## Computed minimum direct gaps of selected crystals of space group P-6m2

The minimum direct gaps of 14 crystals of space group P-6m2 were calculated with G0W0@PBEsol, using VASP 6.6.1, and are collected in the table. The calculations used structures previously relaxed with PBEsol. Mean atomic masses were determined from the formulas and are not computed results.

| crystal | minimum direct gap (eV) | mean atomic mass (u) |
|---|---|---|
| SiGe | 1.0 | 50.4 |
| BaLiAs | 1.1 | 73.1 |
| KZnAs | 1.1 | 59.8 |
| KZnSb | 1.3 | 75.4 |
| SrLiAs | 1.5 | 56.5 |
| CaLiAs | 1.9 | 40.6 |
| GaInBi2O6 | 2.8 | 69.8 |
| MgZnO2 | 3.8 | 30.4 |
| AlGaIn2O6 | 3.8 | 42.2 |
| Na2Be3S4 | 4.1 | 22.4 |
| Sc2GaInO6 | 4.1 | 37.0 |
| Y2GaInO6 | 4.2 | 45.8 |
| Y2AlGaO6 | 5.2 | 37.1 |
| Sc2AlGaO6 | 5.3 | 28.3 |

Across the table, minimum direct gap and mean atomic mass tend to run in opposite directions: crystals with a larger minimum direct gap mostly have a lower mean atomic mass. Y2GaInO6 and MgZnO2 run counter to this trend. The minimum direct gap is 4.2 eV for Y2GaInO6 and 3.8 eV for MgZnO2, whereas the mean atomic mass is 45.8 u and 30.4 u, so that the mean atomic mass of Y2GaInO6 is higher despite its larger minimum direct gap. A similar departure occurs for KZnSb and SiGe. Although KZnSb has the larger minimum direct gap (1.3 eV, compared with 1.0 eV for SiGe), the mean atomic mass of KZnSb is higher, at 75.4 u against 50.4 u. These calculations do not settle whether all the crystals considered can be made, and several exist only on paper.